This table collects 12 crystals with the zinc-blende structure. Their density and band gap were calculated with VASP 6.6.1 at the PBEsol level.

| crystal | density (g/cm³) | band gap (eV) |
|---|---|---|
| KCl | 1.5 | 4.80 |
| KI | 2.3 | 3.93 |
| CaSe | 2.9 | 3.14 |
| MgSe | 3.3 | 2.53 |
| BeSe | 4.3 | 2.45 |
| YbO | 9.3 | 0.23 |
| TiSi | 2.7 | 0.04 |
| PtP | 10.1 | 0.00 |
| RuTe | 7.7 | 0.00 |
| ZrB | 4.7 | 0.00 |
| HgSe | 8.0 | 0.00 |
| WSi | 8.3 | 0.00 |

Along BeSe 2.45 eV, MgSe 2.53 eV, CaSe 3.14 eV, where one element descends its group, the band gap climbs steadily from one member to the next. There is a general trend in the table for the band gap to be smaller where the density is higher. The trend does not hold for YbO and ZrB. YbO has a higher density than ZrB (9.3 g/cm³ and 4.7 g/cm³). Its band gap of 0.23 eV is still larger than the 0.00 eV of ZrB. The same happens with MgSe and TiSi. Although MgSe has a higher density than TiSi (3.3 g/cm³ versus 2.7 g/cm³), its band gap of 2.53 eV is larger than that of TiSi, which is 0.04 eV.